Given below are density, maximum zone-centre phonon frequency without LO shift, volume per atom and minimum optical phonon frequency of 7 crystals that contain titanium, as calculated with SevenNet-l3i5 using SevenNet 0.13.0.

```
crystal	structure	density (g/cm³)	max. phonon at Γ, no LO shift (cm⁻¹)	volume per atom (Å³)	min. optical phonon at Γ (cm⁻¹)
TiSiO4	Pmn2_1	4.14	857	9.35	129.2
HfTi2WSi4	Pm	7.74	440	15.30	105.0
TiMnN2	P6_3/mmc	6.08	613	8.93	82.2
HfTi2O6	C222	3.14	960	21.73	17.8
Ti2NbMo3N6	P3m1	7.59	614	10.22	-41.3
Zr4TiO10	Immm	5.77	644	10.98	-210.9
Lu2TiCoO6	Fm-3m	8.38	766	10.95	-365.5
```

The minimum optical phonon frequency and the volume per atom vary independently of each other in this set, as far as can be seen. The largest volume per atom is found for HfTi2O6 (21.73 Å³), the smallest for TiMnN2 (8.93 Å³).

Any frequency given as negative is imaginary. The presence of such a mode indicates that the structure is unstable in this form.